The following table collects the electron affinity and minimum direct gap for 13 films with (001) faces. Every entry comes from a calculation with PBEsol in VASP 6.6.1.

\begin{tabular}{lrrrr}
\hline
crystal & crystal structure & film & electron affinity (eV) & minimum direct gap (eV) \\
\hline
SiGe2Cl(001) & – & 10 Å, H-capped, Cl at the surface & 5.1 & 0.659 \\
WPbS4(001) & I4\_1/a & 7.8 Å & 5.1 & 0.940 \\
AgBr(001) & rock salt & 14.2 Å & 4.6 & 2.165 \\
NbGaO4(001) & P2/c & 12.4 Å & 4.3 & 2.640 \\
Si(001) & diamond & 12.2 Å, H-capped & 4.0 & 0.975 \\
K3SbS4(001) & I-43m & 19.2 Å & 3.7 & 2.093 \\
NaScSi2O6(001) & C2/c & 7.7 Å & 3.7 & 1.909 \\
Ge(001) & P4\_32\_12 & 7.0 Å, H-capped & 3.7 & 1.571 \\
MgSe(001) & rock salt & 10.9 Å & 3.4 & 2.302 \\
SiN2(001) & Pa-3 & 8.9 Å & 2.6 & 3.395 \\
Y2O3(001) & P-42\_1c & 5.9 Å & 1.6 & 2.636 \\
MgO(001) & – & 10 Å, Mg at the surface & 1.6 & 3.672 \\
CsCl(001) & rock salt & 13.8 Å & 1.1 & 4.734 \\
\hline
\end{tabular}

In most rows, the electron affinity is smaller when the minimum direct gap is larger. This is a tendency rather than a strict rule. An exception appears with AgBr(001) and Ge(001). Although AgBr(001) has the larger minimum direct gap (2.165 eV against 1.571 eV), its electron affinity of 4.6 eV is larger than the 3.7 eV of Ge(001). Here is one more exception to the tendency. Compare NbGaO4(001) (minimum direct gap: 2.640 eV, electron affinity: 4.3 eV) with K3SbS4(001) (minimum direct gap: 2.093 eV, electron affinity: 3.7 eV). Of the two, NbGaO4(001) has the larger minimum direct gap, but its electron affinity is larger. NbGaO4(001) and Y2O3(001) are close in minimum direct gap (2.640 eV and 2.636 eV) and still differ clearly in electron affinity (4.3 eV and 1.6 eV).